# Electron affinity, mean nearest-neighbour distance and ionisation energy of films with (11-20) faces

Here are the electron affinity, mean nearest-neighbour distance and ionisation energy I got for 10 films with (11-20) faces. All values were calculated in VASP 6.6.1 with r2SCAN.

| crystal | crystal structure | film | electron affinity (eV) | mean nearest-neighbour distance (Å) | ionisation energy (eV) |
|---|---|---|---|---|---|
| MgGeN2(11-20) | R3m | 8.0 Å | 4.105 | 1.85 | 5.1 |
| GaAlP2(11-20) | P3m1 | 9.6 Å | 3.865 | 2.33 | 5.9 |
| Cd4HgS5(11-20) | R3m | 6.2 Å | 4.128 | 2.49 | 6.0 |
| CdHg2Te3(11-20) | P3m1 | 4.6 Å | 3.571 | 2.76 | 5.3 |
| BaAgAs(11-20) | P6_3/mmc | 11.4 Å | 3.219 | 2.83 | 3.5 |
| CaCN2(11-20) | R-3m | 5.6 Å | 1.294 | 1.51 | 4.2 |
| Zn3SeS2(11-20) | P3m1 | 5.8 Å | 3.412 | 2.30 | 6.1 |
| InBiTe2(11-20) | R-3m | 4.5 Å | 3.835 | 2.98 | 4.6 |
| Al2In3As3P2(11-20) | R3m | 6.2 Å | 4.622 | 2.45 | 5.5 |
| MgCdTe2(11-20) | R3m | 9.2 Å | 3.468 | 2.76 | 5.9 |

Plotting the mean nearest-neighbour distance against the ionisation energy for these crystals gave no clear pattern. The smallest mean nearest-neighbour distance belonged to CaCN2(11-20) (1.51 Å) and the largest mean nearest-neighbour distance to InBiTe2(11-20) (2.98 Å).